Crystals of space group Cc that contain tellurium and their refractive index and lattice parameter c

The refractive index and lattice parameter c shown here for 7 crystals of space group Cc that contain tellurium were obtained by calculation, with PBEsol as the method and the unnamed code as the program. The mean atomic mass is not a calculated result. It follows directly from the formula.

| crystal | long-wavelength refractive index | mean atomic mass (u) | c (Å) |
|---|---|---|---|
| Ca2MgTe3 | 2.17 | 81.21 | 8.196 |
| ZnBeCdTe3 | 2.92 | 94.93 | 7.409 |
| MgZnTeSe | 2.57 | 74.06 | 7.291 |
| Ga2TeSeS | 2.67 | 75.62 | 7.117 |
| GaInTeS2 | 2.57 | 75.25 | 7.115 |
| Al2TeSeS | 2.48 | 58.52 | 7.101 |
| AlGaTeS2 | 2.54 | 57.69 | 7.056 |

The largest lattice parameter c in the table belongs to Ca2MgTe3, at 8.196 Å, and the smallest to AlGaTeS2, at 7.056 Å. As a rule, though not a strict one, the crystals with a larger lattice parameter c are also those with a higher mean atomic mass. One exception is Ca2MgTe3 compared with ZnBeCdTe3. Although the lattice parameter c of Ca2MgTe3 is larger, at 8.196 Å against 7.409 Å, its mean atomic mass of 81.21 u is lower than the 94.93 u of ZnBeCdTe3. With lattice parameters c of 7.115 Å and 7.101 Å, GaInTeS2 and Al2TeSeS are nearly level, whereas their mean atomic masses of 75.25 u and 58.52 u are not. If we separate out the 4 crystals that contain sulfur, their mean lattice parameter c is 7.097 Å, against 7.632 Å for the rest.

A calculation of this kind does not establish that each crystal can be made, and some of these are known only on paper.